# Crystals of three elements: minimum direct gaps

Below are 11 crystals of three elements. Their minimum direct gaps come from calculations with MS2 in GPAW. The relaxation of the structures was done beforehand, with PBEsol. The column with the mean atomic mass needs no calculation. The formula is enough to find it.

| crystal | structure | minimum direct gap (eV) | mean atomic mass (u) |
|---|---|---|---|
| NaInH4 | R-3m | 2.1 | 23.64 |
| NaClF2 | R-3m | 4.2 | 24.11 |
| ZnSO4 | F-43m | 4.9 | 26.91 |
| Si3Ge3N8 | P-6 | 3.6 | 29.59 |
| Mg3ZnS4 | Pm-3m | 0.8 | 33.32 |
| ScInO3 | R3 | 3.4 | 41.55 |
| Zr3HfO8 | C2/c | 4.6 | 48.35 |
| RbYS2 | R-3m | 3.4 | 59.62 |
| NaYSe2 | R-3m | 3.1 | 67.46 |
| LaLuO3 | P3m1 | 4.6 | 72.38 |
| NaLaSe2 | R-3m | 2.9 | 79.96 |

Of all the crystals, ZnSO4 has the largest minimum direct gap (4.9 eV). Mg3ZnS4 has the smallest minimum direct gap (0.8 eV). The mean atomic mass does not tell us much about the minimum direct gap in this table. There is no clear pattern. NaInH4 and NaClF2 have almost the same mean atomic mass, 23.64 u and 24.11 u. But their minimum direct gap is clearly different: 2.1 eV for NaInH4 and 4.2 eV for NaClF2. The mean minimum direct gap is 4.4 eV for the 4 crystals that contain oxygen. It is 2.9 eV for the other crystals.